The table lists the mean nearest-neighbour distance and minimum direct gap of 15 films that contain silicon, calculated with PBEsol in GPAW.

```
crystal,crystal structure,film,mean nearest-neighbour distance (Å),minimum direct gap (eV)
HfSiO4(110),I4_1/amd,9.3 Å,1.73,4.5
MoSi3C4(11-20),P3m1,6.2 Å,1.84,0.3
Si2P2S(010),Cmc2_1,6.3 Å,2.21,0.8
Mg2Si(110),antifluorite,8.9 Å,2.69,0.5
SiN2(001),Pa-3,11.1 Å,1.59,3.4
Si3GeC2(110),C222_1,13.6 Å,2.00,0.6
ZnSiN2(11-20),R3m,4.6 Å,1.75,1.5
NaSi2(001),P4_132,6.4 Å,2.55,0.2
SiGeO4(110),I4_1md,4.3 Å,1.75,3.2
SrCaSi(010),Pnma,9.8 Å,2.98,0.4
ZrSiC2(11-20),R3m,8.2 Å,1.94,0.8
Hf3Si2O10(001),–,"8 Å, Si at the surface",1.82,3.4
CsRbSiI5Br(010),Imm2,7.9 Å,2.84,0.7
Si2GeC(100),Pmn2_1,8.4 Å,2.00,0.7
Ca4SiGe(101),P4/mmm,8.2 Å,3.07,0.8
```

The largest minimum direct gap in the table is found for HfSiO4(110), with 4.5 eV. The smallest minimum direct gap is that of NaSi2(001), with 0.2 eV. In general, the mean nearest-neighbour distance is smaller where the minimum direct gap is larger. One deviation concerns Ca4SiGe(101) and MoSi3C4(11-20): with 0.8 eV against 0.3 eV, Ca4SiGe(101) has the larger minimum direct gap, yet its mean nearest-neighbour distance, 3.07 Å, is larger than the 1.84 Å of MoSi3C4(11-20). Grouping the table by whether the crystals contain oxygen gives a mean minimum direct gap of 3.7 eV for those 3 crystals and 0.9 eV for the others.